**Calculated mean nearest-neighbour distance and density for crystals of the ReO3 type**

Below are the mean nearest-neighbour distance and density of 10 crystals of the ReO3 type. The calculations used PET-OMat-S as implemented in UPET 0.3.1. Mean atomic masses need no calculation of the kind above. They are read off the chemical formula.

| crystal | mean atomic mass (u) | mean nearest-neighbour distance (Å) | density (g/cm³) |
|---|---|---|---|
| WO3 | 58 | 1.929 | 6.71 |
| OsO3 | 60 | 1.886 | 7.37 |
| InH3 | 29 | 1.924 | 3.43 |
| MoO3 | 36 | 1.907 | 4.31 |
| WS3 | 70 | 2.342 | 4.53 |
| Cu3N | 51 | 1.906 | 6.14 |
| YBr3 | 82 | 2.792 | 3.13 |
| BH3 | 3 | 1.404 | 1.04 |
| BiH3 | 53 | 2.109 | 4.69 |
| Cu3As | 66 | 2.277 | 4.67 |

YBr3 has the largest mean nearest-neighbour distance in the table, 2.792 Å, and BH3 has the smallest mean nearest-neighbour distance, 1.404 Å. Crystals with a larger mean nearest-neighbour distance mostly have a higher mean atomic mass as well. The tendency does not hold for InH3 and OsO3. Although InH3 has a larger mean nearest-neighbour distance (1.924 Å against 1.886 Å), its mean atomic mass of 29 u is lower than the 60 u of OsO3.